**Table of band gap and mean nearest-neighbour distance for crystals of four elements**

For 8 crystals of four elements, the band gap and mean nearest-neighbour distance given here were calculated with r2SCAN, using VASP. The mean atomic mass is taken from the formula of each crystal, not from the calculations.

| crystal | band gap (eV) | mean atomic mass (u) | mean nearest-neighbour distance (Å) |
|---|---|---|---|
| LiHC2O2 (P-1) | 3.6 | 10.66 | 1.3178 |
| BaTiSi3O9 (P-6c2) | 3.7 | 29.53 | 1.7233 |
| LiGaPdF6 (P-31c) | 0.0 | 33.01 | 1.9415 |
| CsRbZrCl6 (F-43m) | 4.1 | 58.03 | 2.7382 |
| Ti3Ta2Nb3C4 (P3m1) | 0.0 | 69.36 | 2.1654 |
| AlInSbN (P-4m2) | 0.0 | 69.39 | 2.2404 |
| SrLi3GaTe4 (P-43m) | 1.2 | 76.51 | 2.7802 |
| Zn3Hg3Te5O (P3m1) | 0.0 | 120.99 | 2.5788 |

Among these crystals, SrLi3GaTe4 has the largest mean nearest-neighbour distance, at 2.7802 Å, and LiHC2O2 the smallest, at 1.3178 Å. Where the mean atomic mass is higher, the mean nearest-neighbour distance is mostly larger as well. Not every pair follows the pattern. For AlInSbN and CsRbZrCl6, the mean atomic masses are 69.39 u and 58.03 u, so AlInSbN has the higher mean atomic mass, yet the mean nearest-neighbour distances are 2.2404 Å and 2.7382 Å, and the mean nearest-neighbour distance of AlInSbN is the smaller one.